The following table gives the maximum zone-centre phonon frequency without LO shift, lattice parameter a and formation energy for 12 crystals with the half-Heusler structure. The values are results of PBEsol calculations run in SIESTA.

```
crystal	max. phonon at Γ, no LO shift (cm⁻¹)	a (Å)	formation energy (eV/atom)
HfAlPd	251.98	6.14	-0.4719
InAuBi	107.70	6.82	-0.0187
HfPtSi	268.07	6.05	-1.0330
CoPdSi	381.44	5.45	-0.3661
ZrPtSi	274.46	6.08	-1.0581
TiNiSi	353.38	5.53	-0.8174
HfAlCu	304.62	5.93	-0.2452
MgCuSb	226.12	6.21	-0.2174
TiPtSi	301.91	5.85	-0.9665
CaTlBi	127.45	7.42	-0.3090
InAgSn	138.43	6.74	0.1656
HfWSi	237.96	6.13	0.5846
```

The lattice parameter a ranges from 5.45 Å for CoPdSi to 7.42 Å for CaTlBi. Crystals with a higher maximum zone-centre phonon frequency without LO shift tend to have a smaller lattice parameter a, although the relation is not strict. Against this tendency, HfAlPd has a higher maximum zone-centre phonon frequency without LO shift than HfWSi (251.98 cm⁻¹ and 237.96 cm⁻¹) but a larger lattice parameter a (6.14 Å and 6.13 Å). The 6 crystals that contain silicon have a mean lattice parameter a of 5.85 Å, compared with 6.54 Å for the remaining ones. Along the series TiPtSi 5.85 Å, ZrPtSi 6.08 Å, HfPtSi 6.05 Å, in which a single element is replaced by the next one down its group, the lattice parameter a does not change monotonically.